For each of the 11 crystals that contain titanium below, the Young's modulus, elastic constant C13, volume per atom and transverse speed of sound were calculated with MACE-MPA-0+D3(BJ), using MACE.

\begin{tabular}{lrrrrr}
\hline
crystal & structure & Young's modulus (GPa) & C13 (GPa) & volume per atom (Å³) & transverse speed of sound (km/s) \\
\hline
TiPbBi2O6 & R3 & 41.1 & 55.0 & 15.1 & 1.3 \\
TiZn2GeO6 & R3 & 140.6 & 98.8 & 10.3 & 3.0 \\
Ba2CaTi3O9 & P-3m1 & 268.4 & 103.7 & 12.4 & 4.5 \\
Ti2SnPbO6 & P4/mmm & 239.6 & 131.1 & 12.2 & 3.6 \\
Ba2SrTi3O9 & P-3m1 & 278.0 & 98.8 & 12.6 & 4.4 \\
NaLaTi2O6 & P4/mmm & 252.6 & 132.3 & 11.7 & 4.4 \\
Ba2SrTi3O9 & P3m1 & 171.4 & 46.4 & 12.7 & 3.5 \\
BaSr2Ti4PbO12 & P4/mmm & 263.5 & 113.1 & 12.3 & 4.1 \\
TiSiO4 & I4\_1md & 362.1 & 181.9 & 9.2 & 5.8 \\
Ba2HfTiO6 & P4/mmm & 260.6 & 99.8 & 13.7 & 3.8 \\
BaCaTi2O6 & P4mm & 140.0 & 81.5 & 12.4 & 3.3 \\
\hline
\end{tabular}

Crystals with a higher transverse speed of sound generally have a higher Young's modulus as well, though not without exception. NaLaTi2O6 and BaSr2Ti4PbO12 run against this trend. The transverse speed of sound of NaLaTi2O6 is higher (4.4 km/s versus 4.1 km/s), while its Young's modulus is lower (252.6 GPa versus 263.5 GPa). The transverse speed of sound is highest for TiSiO4, at 5.8 km/s, and lowest for TiPbBi2O6, at 1.3 km/s. Splitting the table, the 3 crystals that contain lead give a mean transverse speed of sound of 3.0 km/s, while the others give 4.1 km/s.